Here we report calculated elastic constant C13 and maximum zone-centre phonon frequency without LO shift for 7 crystals that contain molybdenum. All values come from PET-OMAD-S calculations run in UPET.

```
crystal,C13 (GPa),"max. phonon at Γ, no LO shift (cm⁻¹)"
Re3MoO12 (P4/mmm),47.30,944
BaMoO4 (I4_1/a),42.76,877
AlMoN2 (R-3m),155.29,776
VMoC2 (R-3m),225.10,704
Ta2WMoN4 (P3m1),186.44,646
ZrMoCN (R3m),174.81,632
ReMo (P3m1),226.21,233
```

At the top end of the elastic constant C13 values sits ReMo with 226.21 GPa. At the bottom end is BaMoO4 with 42.76 GPa. Crystals with a higher maximum zone-centre phonon frequency without LO shift mostly show a lower elastic constant C13, although not every pair need follow this. VMoC2 and ZrMoCN run against this pattern. VMoC2 has the higher maximum zone-centre phonon frequency without LO shift (704 cm⁻¹ vs. 632 cm⁻¹), and still its elastic constant C13, 225.10 GPa, is higher than the 174.81 GPa found for ZrMoCN.